## Computed mean nearest-neighbour distance, elastic constant C13 and shear modulus of selected crystals that contain tellurium

We calculated the mean nearest-neighbour distance, elastic constant C13 and shear modulus of 9 crystals that contain tellurium with PET-MAD-S 1.6+D3(BJ) in UPET, and the table summarizes the results.

| crystal | mean nearest-neighbour distance (Å) | C13 (GPa) | shear modulus (GPa) |
|---|---|---|---|
| Ga4Te2SeS (P3m1) | 2.482 | 10.26 | 19 |
| Ga2In2TeSe3 (P3m1) | 2.600 | 10.95 | 17 |
| LiIn3P2Te2 (P-4m2) | 2.610 | 31.20 | 19 |
| WTeSe (P-6m2) | 2.629 | 10.12 | 25 |
| GaIn7TeSe7 (P3m1) | 2.647 | 12.75 | 15 |
| GaInAg2Te4 (I-4) | 2.689 | 39.56 | 13 |
| AlAgHg2Te4 (I-42m) | 2.693 | 40.02 | 13 |
| Sn4Te3SeS4 (P3m1) | 2.701 | 14.52 | 15 |
| Bi2Te3 (R-3m) | 3.095 | 19.10 | 16 |

The elastic constant C13 and the shear modulus tend to move in opposite directions here: a higher elastic constant C13 usually comes with a lower shear modulus. The trend does not hold for LiIn3P2Te2 and GaIn7TeSe7. The elastic constant C13 is 31.20 GPa for LiIn3P2Te2 and 12.75 GPa for GaIn7TeSe7, while the shear modulus is 19 GPa and 15 GPa respectively, so the shear modulus of LiIn3P2Te2 is higher. Ga4Te2SeS and WTeSe have nearly the same elastic constant C13 (10.26 GPa and 10.12 GPa) but clearly different shear moduli: 19 GPa and 25 GPa.